This entry collects ionisation energy, electron affinity, surface energy and band gap of 11 films that contain lead, each obtained with PBE in CP2K.

```
crystal             crystal structure    film  ionisation energy (eV)  electron affinity (eV)  surface energy (J/m²)  band gap (eV)
Pb5TeS4(010)                     C2/m   6.5 Å                   4.411                     4.3                  0.503          0.152
SiGe2Pb(11-20)                    R3m   4.2 Å                   4.548                     4.1                  0.533          0.415
Ge2SnPb3C2(11-20)                P3m1   4.1 Å                   4.399                     4.0                  0.401          0.444
SnPb4Te4Se(11-20)                 R3m   6.9 Å                   4.534                     4.0                  0.365          0.515
Pb3TeSe2(100)                    Immm   9.6 Å                   4.604                     3.9                  0.203          0.751
Si3Pb2C5(100)                      C2  11.2 Å                   4.003                     3.1                  1.295          0.914
SnPb4Te2Se3(11-20)                R3m   8.9 Å                   4.676                     3.7                  0.225          0.967
SnPb4S5(100)                   I4/mmm   8.5 Å                   4.542                     3.4                  0.261          1.189
Cs2PbCl6(110)                   Fm-3m  15.3 Å                   7.236                     6.0                  0.090          1.216
Pb5SeS4(010)                     C2/m   8.6 Å                   4.580                     3.3                  0.274          1.288
Pb3TeSeS(11-20)                  P3m1   4.4 Å                   4.752                     3.2                  0.191          1.514
```

Among these crystals, the largest band gap belongs to Pb3TeSeS(11-20) and the smallest band gap to Pb5TeS4(010). The band gap tends to run against the surface energy: a higher surface energy usually comes with a smaller band gap. Compare Si3Pb2C5(100) with Ge2SnPb3C2(11-20): the surface energy is 1.295 J/m² against 0.401 J/m², while the band gap is 0.914 eV against 0.444 eV, so the band gap of Si3Pb2C5(100) is larger despite its higher surface energy. Another counterexample comes from Pb5SeS4(010), whose surface energy (0.274 J/m²) is higher than that of Pb3TeSe2(100) (0.203 J/m²). Its band gap, however, is larger, at 1.288 eV versus 0.751 eV for Pb3TeSe2(100).